For 9 crystals of two elements, the c-axis Drude plasma energy and basal-plane product of resistivity and mean free path were computed with LDA using SIESTA, and the results are collected in the following table. The crystal structures used here had previously been relaxed with PBEsol. No calculation is involved in the mean atomic mass, which is determined by the formula.

| crystal | c-axis Drude plasma energy (eV) | basal-plane product of resistivity and mean free path (×10⁻¹⁶ Ω m²) | mean atomic mass (u) |
|---|---|---|---|
| PtRh (P4/mmm) | 9.474 | 3.289 | 149 |
| RhIr (P4/mmm) | 9.822 | 3.555 | 148 |
| PtIr (R-3m) | 8.888 | 4.247 | 194 |
| LiCu (P4/mmm) | 7.114 | 7.857 | 35 |
| AuPd (P4/mmm) | 6.128 | 8.255 | 152 |
| TiH2 (I4/mmm) | 3.219 | 15.175 | 17 |
| HfH2 (I4/mmm) | 4.112 | 19.238 | 60 |
| ZrH2 (I4/mmm) | 3.882 | 19.830 | 31 |
| HfF2 (I4/mmm) | 6.295 | 22.939 | 72 |

In general, the c-axis Drude plasma energy is lower where the basal-plane product of resistivity and mean free path is larger. A counterexample is HfF2, whose basal-plane product of resistivity and mean free path (22.939 ×10⁻¹⁶ Ω m²) is larger than that of TiH2 (15.175 ×10⁻¹⁶ Ω m²) but whose c-axis Drude plasma energy (6.295 eV) is higher than the value for TiH2 (3.219 eV).